**Computed maximum atomic orbital moment and maximum atomic spin moment of point defects in crystals that contain ruthenium**

For 7 point defects in crystals that contain ruthenium I computed maximum atomic orbital moment and maximum atomic spin moment at the PBEsol+SOC level in VASP. The table gives the values. All structures used here had first been relaxed with r2SCAN.

| crystal | crystal structure | defect | max. orbital moment of an atom (μB) | max. spin moment of an atom (μB) |
|---|---|---|---|---|
| SrRu2O6 | P-31m | Cl-doped, cell of 27 atoms | 0.01 | 0.6 |
| CaRu2O6 | P-31m | O vacancy, cell of 26 atoms | 0.01 | 0.5 |
| AlRu | CsCl type | Ir-doped, cell of 32 atoms | 0.03 | 0.3 |
| TiRu | CsCl type | 12.5% Mn | 0.05 | 3.3 |
| Al2Ru | Fddd | 12.5% Mn | 0.09 | 1.2 |
| MnRu2Sb | Heusler | Co-doped, cell of 32 atoms | 0.15 | 3.5 |
| BaRuO3 | P6_3mc | 25% Fe | 0.15 | 1.5 |

I find the largest maximum atomic spin moment for Co-doped MnRu2Sb (3.5 μB) and the smallest for Ir-doped AlRu (0.3 μB). As a rule, the maximum atomic orbital moment is larger where the maximum atomic spin moment is larger, though not in every case. Cl-doped SrRu2O6 and Ir-doped AlRu are an exception. Cl-doped SrRu2O6 has the larger maximum atomic spin moment (0.6 μB against 0.3 μB). Yet its maximum atomic orbital moment is smaller, at 0.01 μB against 0.03 μB. The 3 crystals that contain oxygen have a mean maximum atomic spin moment of 0.9 μB. The others have a mean of 2.1 μB.